## Point defects in crystals that contain gallium: calculated maximum gap near the Fermi level and outward shift of the neighbours

The following table summarizes the maximum gap near the Fermi level and outward shift of the neighbours calculated for 15 point defects in crystals that contain gallium, where every calculation used PBEsol in GPAW.

| crystal | crystal structure | defect | max. gap near the Fermi level (eV) | mean outward shift of neighbours (Å) |
|---|---|---|---|---|
| AlGa2As3 | I-4m2 | Ga-on-Al antisite, cell of 30 atoms | 0.743 | 0.005 |
| GaSe | – | Se vacancy (site 2 of 3), sheet, cell of 35 atoms | 1.292 | -0.262 |
| GaBSbAs | R3m | Sb-on-Ga antisite, cell of 28 atoms | 0.214 | 0.230 |
| Al5Ga3Te4Se4 | – | Se vacancy (site 2 of 3), sheet, cell of 31 atoms | 0.835 | 0.164 |
| GaAs | zinc blende | As vacancy, cell of 31 atoms | 0.425 | -0.267 |
| LiGaS2 | Pmn2_1 | S vacancy (next to 1 Ga and 3 Li), cell of 31 atoms | 2.045 | -0.037 |
| Zn2GaCuSe4 | I-42m | Ga vacancy, cell of 31 atoms | 0.684 | -0.153 |
| GaCuSe2 | I-42d | Se vacancy, cell of 31 atoms | 0.412 | 0.063 |
| GaAlAs2 | Cm | As vacancy (site 4 of 4), cell of 31 atoms | 0.694 | -0.315 |
| AlGaInAs3 | Imm2 | Ga vacancy, cell of 29 atoms | 0.498 | -0.289 |
| AlGa4As5 | I-4 | As vacancy (next to 4 Ga), cell of 39 atoms | 0.601 | -0.283 |
| Ga3AlAs4 | Amm2 | As vacancy (next to 2 Al and 2 Ga), cell of 31 atoms | 0.319 | -0.282 |
| GaTe | – | Ga vacancy (site 3 of 3), sheet, cell of 35 atoms | 0.557 | -0.247 |
| AlGaAg2Se4 | I-4 | Al vacancy, cell of 31 atoms | 0.753 | -0.247 |
| Ga2TeSe | – | Se-on-Te antisite, sheet, cell of 36 atoms | 1.369 | -0.054 |

In this set of crystals, knowing the maximum gap near the Fermi level gives little indication of the outward shift of the neighbours. Although the Ga-on-Al antisite in AlGa2As3 and the Al vacancy in AlGaAg2Se4 have nearly the same maximum gap near the Fermi level (0.743 eV and 0.753 eV), their outward shifts of the neighbours differ clearly, at 0.005 Å and -0.247 Å. Among the crystals in the table, the Sb-on-Ga antisite in GaBSbAs has the largest outward shift of the neighbours (0.230 Å), whereas the As vacancy in GaAlAs2 has the smallest (-0.315 Å).